For 10 crystals with the Heusler structure, the Fermi velocities were calculated with PBEsol using FLEUR MaX-R8.1, and the results are collected in the table below. Each crystal structure was first relaxed with PBE, and the calculations were then performed on the relaxed structures. The mean atomic mass is not a result of the calculations. It follows directly from the chemical formula.

| crystal | mean Fermi velocity (×10⁵ m/s) | mean atomic mass (u) |
|---|---|---|
| MgCdAg2 | 13.53 | 88 |
| ZrAlCu2 | 6.97 | 61 |
| MgInNi2 | 5.90 | 64 |
| ZrCu2Hg | 5.56 | 105 |
| LiGdHg2 | 5.26 | 141 |
| LiCd2Ru | 4.30 | 83 |
| MnNi2Ge | 4.03 | 61 |
| Al2FeCo | 3.05 | 42 |
| TiCo2Hg | 2.77 | 92 |
| Eu2AlHg | 2.45 | 133 |

The mean atomic mass and the Fermi velocity do not appear to be related in any clear way for these crystals. The Fermi velocity ranges from 2.45 ×10⁵ m/s for Eu2AlHg to 13.53 ×10⁵ m/s for MgCdAg2.